The following table reports calculated values of the band gaps for 12 crystals that contain oxygen, obtained at the rev-vdW-DF2 level in Quantum ESPRESSO. The mean atomic mass requires no calculation, since it is fixed by the formula of each crystal.

\begin{tabular}{lrr}
\hline
crystal & band gap (eV) & mean atomic mass (u) \\
\hline
Pb3TeO6 (Cmcm) & 0.958 & 84.5 \\
ZnSiO3 (R3m) & 0.000 & 28.3 \\
Zn3Sn5O8 (P4mm) & 0.000 & 57.4 \\
TaMoO4 (P-6m2) & 0.000 & 56.8 \\
Bi2SO2 (R3m) & 1.105 & 96.4 \\
TiClO (Pmmn) & 0.000 & 33.1 \\
GePb3O4 (Cm) & 1.413 & 94.8 \\
PtSO (P3m1) & 0.600 & 81.0 \\
Hg2WO4 (C2/c) & 1.609 & 92.7 \\
ZnSn3O4 (P4mm) & 1.233 & 60.7 \\
TaPb3PO8 (R3m) & 2.808 & 74.0 \\
CoCuO4 (Amm2) & 0.000 & 31.1 \\
\hline
\end{tabular}

For the 3 crystals that contain lead, the mean band gap comes to 1.726 eV, and for the remaining crystals to 0.505 eV. The data suggest that the mean atomic mass is generally higher in crystals whose band gap is larger. One departure from the trend concerns TaPb3PO8 and Bi2SO2. Although the band gap of TaPb3PO8 is larger, at 2.808 eV compared with 1.105 eV, its mean atomic mass is lower, 74.0 u against 96.4 u. The comparison of ZnSn3O4 with Pb3TeO6 also breaks the pattern: with 1.233 eV against 0.958 eV, ZnSn3O4 has the larger band gap of the two, while its mean atomic mass (60.7 u) is lower than that of Pb3TeO6 (84.5 u).